This table covers 16 films with (001) faces. Their mean nearest-neighbour distance, density of states at the Fermi level and work function come from PBEsol calculations run in VASP.

\begin{tabular}{lrrrrr}
\hline
crystal & crystal structure & film & mean nearest-neighbour distance (Å) & DOS at the Fermi level (states/eV per atom) & work function (eV) \\
\hline
TaAlSi(001) & – & 8 Å, Al at the surface & 2.671 & 0.27 & 3.2 \\
Ti2N(001) & I4\_1/amd & 8.8 Å & 2.042 & 0.51 & 3.6 \\
Ti2Al3Ge(001) & – & 12 Å, Ge at the surface & 2.721 & 0.56 & 3.9 \\
Ti2Al3Si(001) & – & 12 Å, Si at the surface & 2.719 & 0.56 & 4.0 \\
Ti2Al3Pt(001) & – & 12 Å, Pt at the surface & 2.672 & 0.67 & 4.0 \\
TaSiGe(001) & – & 8 Å, Ge at the surface & 2.654 & 0.62 & 4.2 \\
TaSi2(001) & I4/mmm & 16.3 Å & 2.596 & 0.31 & 4.2 \\
TiAl2(001) & I4\_1/amd & 12.1 Å & 2.712 & 0.38 & 4.3 \\
VReW(001) & – & 13 Å, V at the surface & 2.552 & 0.84 & 4.6 \\
NbReW(001) & – & 13 Å, Nb at the surface & 2.694 & 0.86 & 4.8 \\
CoPdSi2(001) & P2\_1 & 9.2 Å & 2.331 & 0.62 & 4.8 \\
ReWMo(001) & – & 13 Å, Mo at the surface & 2.649 & 0.97 & 4.8 \\
Co3Se4(001) & C2/m & 5.3 Å & 2.183 & 0.82 & 5.0 \\
Ni(001) & fcc & 8.7 Å & 2.414 & 1.75 & 5.0 \\
ReW2(001) & – & 13 Å, W at the surface & 2.652 & 0.90 & 5.1 \\
NiS(001) & rock salt & 11.6 Å & 2.229 & 0.72 & 5.3 \\
\hline
\end{tabular}

In most pairs, the crystal with the larger work function also has the higher density of states at the Fermi level. Compare NiS(001) with ReWMo(001): the work function is 5.3 eV against 4.8 eV, while the density of states at the Fermi level is 0.72 states/eV per atom against 0.97 states/eV per atom, so NiS(001) has the lower density of states at the Fermi level despite the larger work function. The density of states at the Fermi level ranges from 0.27 states/eV per atom for TaAlSi(001) to 1.75 states/eV per atom for Ni(001).